For 6 tin-doped crystals, maximum atomic spin moment and gap between filled and empty levels were calculated with HSE06 in VASP and are tabulated below. The underlying crystal structures were obtained by relaxation with PBE.

```
crystal,crystal structure,defect,max. spin moment of an atom (μB),gap between filled and empty levels (eV)
NaBiTe2,R-3m,"Sn-doped, cell of 28 atoms",0.17,0.211
AlInS3,R3c,"Sn-doped, cell of 30 atoms",0.26,0.099
GaSe,–,"Sn-doped, sheet, cell of 36 atoms",0.14,0.240
ScAlGaInS6,R3,"Sn-doped, cell of 40 atoms",0.24,0.267
V2MoO8,–,"Sn-doped, sheet, cell of 33 atoms",0.78,2.798
K2BiSbO6,R3,"Sn-doped, cell of 40 atoms",0.15,0.537
```

Sorting by maximum atomic spin moment reveals no consistent pattern in the gap between filled and empty levels.